**Data for crystals that contain aluminium: mean nearest-neighbour distance and density**

I used VASP with PBEsol to calculate the mean nearest-neighbour distance and density of 15 crystals that contain aluminium. The table collects the results.

```
crystal,structure,mean nearest-neighbour distance (Å),density (g/cm³)
AlNiW4,R-3m,2.55,13.57
AlW2Mo3,Pm,2.68,12.31
La2Al3Ga3PdPt3,P3m1,2.69,9.61
Al2CoPt,P3m1,2.48,9.19
AlCuRu,I4mm,2.54,8.25
AlBBiAs,P3m1,2.28,6.63
ScNbAl2Sb2,Amm2,2.82,6.25
Al4CoNi2,R-3m,2.42,5.27
AlGa2In3As6,C2,2.51,5.24
YAlN2,P4/mmm,2.28,5.01
Al3CoNi,R3m,2.49,4.97
AlB2Sb2P,P3m1,2.27,4.96
AlAgSe2,Amm2,2.44,4.94
CaZrAl2O6,R32,1.93,4.76
ZnAl2SiAs4,I-42m,2.40,4.19
```

In most pairs of crystals, the one with the higher density also has the larger mean nearest-neighbour distance. One deviation concerns AlBBiAs and Al3CoNi: with 6.63 g/cm³ against 4.97 g/cm³, AlBBiAs has the higher density, yet its mean nearest-neighbour distance, 2.28 Å, is smaller than the 2.49 Å of Al3CoNi. The mean nearest-neighbour distance of ScNbAl2Sb2, 2.82 Å, is the largest in the table, and that of CaZrAl2O6, 1.93 Å, is the smallest.